## Films with (001) faces: net spin moment per atom, work function and density of states near the Fermi level

Using SIESTA with vdW-DF-C09, we calculated the net spin moment per atom, work function and density of states near the Fermi level of 6 films with (001) faces. Here are the numbers. The crystal structures used here had been relaxed beforehand with PBEsol.

| crystal | crystal structure | film | net moment per atom (μB) | work function (eV) | DOS within 0.2 eV of the Fermi level (states/eV per atom) |
|---|---|---|---|---|---|
| MnO(001) | rock salt | 8.7 Å | 2.35 | 3.1 | 0.38 |
| FeNi(001) | C2/m | 4.3 Å | 1.79 | 4.0 | 1.04 |
| Co4Ru(001) | C2/m | 5.3 Å | 1.17 | 4.1 | 1.58 |
| MnB(001) | Pnma | 6.1 Å | 0.73 | 4.8 | 0.79 |
| FeMoSi2(001) | P2_1 | 4.7 Å | 0.62 | 3.9 | 0.90 |
| NiAu(001) | C2/m | 12.9 Å | 0.21 | 5.0 | 1.28 |

The largest work function in the table belongs to NiAu(001) (5.0 eV), and the smallest to MnO(001) (3.1 eV). As a rule of thumb for this table, the larger the work function, the smaller the net spin moment per atom, although the trend is not strict. One exception is Co4Ru(001) compared with FeMoSi2(001): Co4Ru(001) has the larger work function of the two (4.1 eV against 3.9 eV), yet its net spin moment per atom is larger (1.17 μB against 0.62 μB).